Using VASP 6.6.1 with LDA, Debye temperature, bulk modulus and longitudinal speed of sound were calculated for 16 crystals that contain titanium. The table gives the results.

\begin{tabular}{lrrrr}
\hline
crystal & structure & elastic Debye temperature (K) & bulk modulus (GPa) & longitudinal speed of sound (km/s) \\
\hline
TiB2 & P6/mmm & 1245.95 & 280 & 11.793 \\
Ti2VB6 & R-3m & 1212.74 & 288 & 11.494 \\
MgTiB4 & Pmmm & 1171.74 & 215 & 11.408 \\
TiV2B6 & R-3m & 1205.04 & 301 & 11.379 \\
HfTi3N4 & Pm-3m & 772.75 & 314 & 8.489 \\
TiGeO3 & cubic perovskite & 641.74 & 211 & 8.143 \\
BaSrTi2O6 & Fm-3m & 671.28 & 198 & 7.934 \\
Ba2ZrTiO6 & Fm-3m & 585.47 & 184 & 7.246 \\
TiNiGe & half-Heusler & 502.33 & 172 & 6.542 \\
TiTaCo6 & P4/mmm & 532.17 & 276 & 6.475 \\
PbTiO3 & cubic perovskite & 511.36 & 205 & 6.352 \\
ZrTiNi2Ge2 & P-4m2 & 471.19 & 166 & 6.266 \\
Ti2NiPtGe2 & P-4m2 & 396.31 & 174 & 5.631 \\
TiZn3 & Cu3Au type & 377.14 & 126 & 5.208 \\
TiPtGe & half-Heusler & 328.44 & 178 & 5.088 \\
HfTiH4 & P4/mmm & 353.33 & 160 & 4.968 \\
\hline
\end{tabular}

Sorting by Debye temperature puts the crystals roughly, but not strictly, in order of rising bulk modulus. Compare TiB2 with HfTi3N4. The Debye temperature of TiB2 is 1245.95 K, that of HfTi3N4 772.75 K, and yet the bulk modulus of TiB2 (280 GPa) is lower than that of HfTi3N4 (314 GPa). The 4 crystals that contain boron have a mean bulk modulus of 271 GPa. The others average 197 GPa.